For 6 crystals that contain zirconium I have computed the Poisson's ratio, Young's modulus, effective hole mass and transverse speed of sound with PBEsol, using the unnamed code. The results are collected in the table below.

```
crystal	Poisson's ratio	Young's modulus (GPa)	hole mass (mₑ)	transverse speed of sound (km/s)
Ca3Zr2HfN6 (C2/m)	0.20	322	0.39	4.71
CeZr3O8 (Pm-3m)	0.32	263	1.52	3.90
ZrTi3Ni4Ge4 (P-43m)	0.26	225	0.81	3.58
Ce3ZrO8 (Pm-3m)	0.32	223	2.29	3.45
Zr3Mn3Ir3Si2Ge (Imm2)	0.34	222	0.32	2.73
ZrTi3Co4Sb4 (P-43m)	0.27	209	1.26	3.24
```

I find that Poisson's ratio and transverse speed of sound tend to move in opposite directions: where the Poisson's ratio is higher, the transverse speed of sound is usually lower. I note an exception in CeZr3O8 and ZrTi3Co4Sb4. Although CeZr3O8 has a higher Poisson's ratio (0.32) than ZrTi3Co4Sb4 (0.27), its transverse speed of sound of 3.90 km/s is higher than the 3.24 km/s found for ZrTi3Co4Sb4. The Poisson's ratio ranges from 0.20 for Ca3Zr2HfN6 to 0.34 for Zr3Mn3Ir3Si2Ge.